Calculated band gap and mean nearest-neighbour distance of crystals of space group I-42m

The table lists the band gap and mean nearest-neighbour distance of 11 crystals of space group I-42m, calculated with PBE in CP2K 2026.2. Mean atomic masses are obtained from the formulas, independently of any calculation.

\begin{tabular}{lrrr}
\hline
crystal & mean atomic mass (u) & band gap (eV) & mean nearest-neighbour distance (Å) \\
\hline
Zr3HfSe8 & 90.3 & 0.533 & 2.66 \\
Rb3SbSe4 & 86.8 & 1.273 & 2.88 \\
Li3SbTe4 & 81.6 & 0.626 & 2.74 \\
ZrHf3S8 & 73.6 & 1.096 & 2.51 \\
ZnCu2GeSe4 & 72.6 & 0.000 & 2.45 \\
La2WO6 & 62.0 & 4.172 & 2.08 \\
Zr3HfS8 & 59.1 & 0.948 & 2.52 \\
SrZr2PbO6 & 57.3 & 3.321 & 2.23 \\
Cs3NbO8 & 51.6 & 2.808 & 1.94 \\
Zr3HfO8 & 48.3 & 4.119 & 2.06 \\
ScZn2CuS4 & 45.9 & 1.551 & 2.36 \\
\hline
\end{tabular}

Highest value of mean nearest-neighbour distance: Rb3SbSe4, 2.88 Å. Lowest value: Cs3NbO8, 1.94 Å. Crystals with a higher mean atomic mass mostly have a larger mean nearest-neighbour distance as well. Compare ZnCu2GeSe4 with Zr3HfS8: the mean atomic mass is 72.6 u and 59.1 u, so ZnCu2GeSe4 has the higher mean atomic mass. The mean nearest-neighbour distance of ZnCu2GeSe4 (2.45 Å) is nevertheless smaller than that of Zr3HfS8 (2.52 Å).

As a rule, PBE underestimates band gaps relative to measurement. Whether every crystal listed here can be made is not determined by these calculations, and some are known only as calculated structures.